## Crystals that contain cadmium: formation energy, effective electron mass and effective hole mass

For 14 crystals that contain cadmium, formation energy, effective electron mass and effective hole mass were calculated with PBE in VASP 6.6.1 and are tabulated below.

```
crystal      structure  formation energy (eV/atom)  electron mass (mₑ)  hole mass (mₑ)
ZnCdTe2            R3m                     -0.4430                0.06           0.152
Sc2CdTe4           I-4                     -0.7922                0.53           2.486
Zn3CdO4             Pm                     -1.3066                0.08           0.233
Zn3CdSe4          Amm2                     -0.6684                0.08           0.199
Be3Cd4Te6Se        R3m                     -0.3528                0.13           0.291
MgZnCdS3        Cmc2_1                     -0.9396                0.20           0.562
Sr3CdPtO6         R-3c                     -1.9812                0.40           1.754
Zn3Cd5S8            Cm                     -0.6801                0.13           0.352
Mg3Cd3TeS5        P31m                     -0.9543                0.18           0.463
Zn2Cd2HgTe5         Cm                     -0.3910                0.04           0.097
Zn2CdTeSe2        P3m1                     -0.5752                0.06           0.163
Zn2CdTe3        C222_1                     -0.4558                0.07           0.164
Zn3CdS4           P3m1                     -0.7380                0.16           0.486
ZnCd3Te2Se2       Cmm2                     -0.5292                0.05           0.137
```

Be3Cd4Te6Se has the highest formation energy (-0.3528 eV/atom), Sr3CdPtO6 the lowest (-1.9812 eV/atom). A higher formation energy tends to go with a smaller effective hole mass. One departure: Be3Cd4Te6Se exceeds Zn2CdTeSe2 in formation energy (-0.3528 eV/atom against -0.5752 eV/atom), while its effective hole mass of 0.291 mₑ is larger than the 0.163 mₑ of Zn2CdTeSe2. Likewise, the higher formation energy of Zn3CdS4 relative to Zn3CdO4 (-0.7380 eV/atom vs. -1.3066 eV/atom) coincides with a larger effective hole mass (0.486 mₑ vs. 0.233 mₑ).

These calculations leave open whether all crystals can be made, and some are known only on paper.